## Crystals that contain aluminium: formation energy and density

For 12 crystals that contain aluminium, the formation energy and density were calculated with SevenNet-0 using SevenNet 0.13.0. The results are collected in the following table. No calculation is involved in the mean atomic mass, which is fixed by the chemical formula.

| crystal | formation energy (eV/atom) | density (g/cm³) | mean atomic mass (u) |
|---|---|---|---|
| BaAlGaO3F2 (P-62c) | -2.89 | 4.8 | 40 |
| AlPO4 (P3_121) | -2.70 | 2.5 | 20 |
| YAl3In2N6 (Cm) | -0.86 | 4.9 | 40 |
| Al5CoNi4 (P4/mmm) | -0.67 | 6.0 | 43 |
| Hf2Al3Au3 (Amm2) | -0.50 | 12.1 | 129 |
| TiTaNbAl9 (Fmm2) | -0.38 | 4.9 | 47 |
| Al3Ni (R-3m) | -0.26 | 4.0 | 35 |
| SrAl4 (I4/mmm) | -0.24 | 2.9 | 39 |
| AlSbAsP (P3m1) | -0.20 | 3.9 | 64 |
| AlCu3 (Fm-3m) | -0.17 | 7.3 | 54 |
| Ti2AlCu (P3m1) | -0.15 | 4.9 | 47 |
| Al4B4Sb2AsP5 (P1) | -0.13 | 3.6 | 39 |

Crystals with a higher density tend to have a higher mean atomic mass as well, although the relation is not strict. The trend does not hold for all pairs. The density of YAl3In2N6 is higher than that of AlSbAsP (4.9 g/cm³ against 3.9 g/cm³), but its mean atomic mass is lower (40 u against 64 u). AlSbAsP has the heavier atoms, yet it is less dense than YAl3In2N6. Its atoms take up more room (26.940 Å³ against 13.537 Å³ per atom), and that accounts for the difference in density. For the rest of the table the mean density is 5.8 g/cm³, whereas for the 3 crystals that contain phosphorus it is 3.3 g/cm³.